A table of defect formation energy and maximum shift of a host atom for point defects in crystals that contain platinum

The table lists the defect formation energy and maximum shift of a host atom of 19 point defects in crystals that contain platinum, which I calculated with PET-MAD-S 1.6 in UPET 0.3.1.

```
crystal      crystal structure                                                                        defect  defect formation energy (eV)  max. shift of a host atom (Å)
Pt4Si3Ge                Pmc2_1                                             Si interstitial, cell of 33 atoms                          3.24                           1.75
TiPtGe            half-Heusler                                           Pt-on-Ti antisite, cell of 24 atoms                          3.10                           0.09
PdPt2IrSi4                  Pm           Pd vacancy, +2% biaxial strain in the (001) plane, cell of 31 atoms                          2.27                           0.23
LiPt                 CsCl type                                              N interstitial, cell of 33 atoms                          2.16                           0.35
KYPt2P2                   Pmm2                                                   K vacancy, cell of 23 atoms                          1.68                           0.13
GaIn3Pt2                 P-4m2                                    In vacancy (site 2 of 3), cell of 23 atoms                          1.65                           0.13
Ti3Pt                    Pm-3n                                           Pt-on-Ti antisite, cell of 32 atoms                          1.63                           0.05
Al7AgPt5Ru2                R3m                                    Ru vacancy (site 1 of 2), cell of 44 atoms                          1.47                           0.37
PdPtGe2                 Pmn2_1                                                  Pd vacancy, cell of 31 atoms                          1.37                           0.27
PtRuSiGe                  P2_1                                                  Ru vacancy, cell of 31 atoms                          1.23                           0.48
Pd2Pt                    P-3m1                          Pd vacancy (next to 6 Pd and 6 Pt), cell of 23 atoms                          1.08                           0.06
PtRu                   WC type                                              N interstitial, cell of 37 atoms                          1.04                           0.33
NiPd2PtSi4                  Pm                                    Si vacancy (site 3 of 4), cell of 31 atoms                          0.98                           0.11
AlAuPt10P2                Pmmm                            Au-on-Pt antisite (11-fold site), cell of 28 atoms                          0.84                           0.09
PtS                   P4_2/mmc  S-on-Pt antisite, −0.75% biaxial strain in the (001) plane, cell of 32 atoms                          0.55                           0.05
Pt2Ge                    P-62m                                    Ge vacancy (site 1 of 2), cell of 26 atoms                          0.55                           0.93
AlPtMo6                   Pm-3                                           Al-on-Pt antisite, cell of 32 atoms                         -0.07                           0.00
LiIn2Pt                Heusler                                           Li-on-In antisite, cell of 32 atoms                         -0.47                           0.11
CaScPt4                  F-43m                                           Sc-on-Ca antisite, cell of 24 atoms                         -0.62                           0.34
```

Across these crystals, the maximum shift of a host atom shows no clear dependence on the defect formation energy. Of all entries, the Si interstitial in Pt4Si3Ge shows the largest maximum shift of a host atom, at 1.75 Å, while the smallest maximum shift of a host atom belongs to the Al-on-Pt antisite in AlPtMo6, at 0.00 Å.

All defects are neutral. Their energies are for atoms exchanged with the pure elements.